## Results for crystals of space group Cmmm: formation energy, mean nearest-neighbour distance and density

We calculated the formation energy, mean nearest-neighbour distance and density of 9 crystals of space group Cmmm with PET-OMAD-S in UPET. The table reports the results.

| crystal | formation energy (eV/atom) | mean nearest-neighbour distance (Å) | density (g/cm³) |
|---|---|---|---|
| ScInN2 | -0.9083 | 2.2374 | 6.5 |
| HfSnS4 | -0.8816 | 2.4977 | 5.3 |
| CsAsCl4 | -1.0786 | 2.6166 | 2.8 |
| TaV | 0.0751 | 2.6379 | 12.5 |
| CsAsBr4 | -0.9346 | 2.7683 | 3.7 |
| NbW | -0.0211 | 2.7699 | 13.9 |
| MgAu3 | -0.3971 | 2.8743 | 15.2 |
| Ge3SnTe4 | -0.1387 | 2.9592 | 6.5 |
| CsAsI4 | -0.7025 | 2.9801 | 4.1 |

Of all crystals in the table, TaV has the highest formation energy, at 0.0751 eV/atom. The lowest formation energy belongs to CsAsCl4, at -1.0786 eV/atom. Crystals with a higher density tend to have a higher formation energy as well. Compare ScInN2 with CsAsI4. The density is 6.5 g/cm³ for ScInN2 and 4.1 g/cm³ for CsAsI4. The formation energy, however, is -0.9083 eV/atom for ScInN2 and -0.7025 eV/atom for CsAsI4, so it is lower for ScInN2. Consider CsAsCl4 -1.0786 eV/atom, CsAsBr4 -0.9346 eV/atom, CsAsI4 -0.7025 eV/atom. These crystals differ in a single element from one group, and their formation energy grows with every step down the group.